## Densities for a set of crystals that contain nitrogen

The densities listed here for 15 crystals that contain nitrogen are calculated values (PBE, the unnamed code). Mean atomic masses come from the chemical formulas, not from the calculations.

| crystal | structure | density (g/cm³) | mean atomic mass (u) |
|---|---|---|---|
| Ta3N2 | P-6m2 | 14.7 | 114 |
| HfN | Cmmm | 9.8 | 96 |
| GaIn3SbN | P4/mmm | 6.0 | 92 |
| Ta3RhN4 | P4/mmm | 13.0 | 88 |
| Mo4N | P-43m | 8.9 | 80 |
| Gd2ZrN3 | P-3m1 | 8.8 | 75 |
| ZnSnN | P4/mmm | 5.4 | 66 |
| Ge3N | Fm-3m | 6.2 | 58 |
| Mg3ZrN2 | P4/mmm | 2.1 | 32 |
| Si4N | R3m | 3.0 | 25 |
| Al5N | R3m | 2.3 | 25 |
| PN | Pmc2_1 | 1.8 | 22 |
| Al4N3 | P3m1 | 3.0 | 21 |
| SiN | Pmna | 3.0 | 21 |
| Al3BN2 | I-4m2 | 2.8 | 20 |

A higher density generally goes with a higher mean atomic mass here, though not in every case. The tendency fails for Al4N3 compared with Mg3ZrN2. Its density is higher (3.0 g/cm³ against 2.1 g/cm³), but its mean atomic mass is lower (21 u against 32 u). Density is mean atomic mass divided by volume per atom. For Mg3ZrN2 the heavier atoms are outweighed by a larger volume, 25.28 Å³ compared with 11.78 Å³ for Al4N3, so Mg3ZrN2 is less dense. Mean density: 2.7 g/cm³ for the 3 crystals that contain aluminium, 6.9 g/cm³ for the remaining ones. The highest density belongs to Ta3N2, at 14.7 g/cm³, and the lowest density to PN, at 1.8 g/cm³.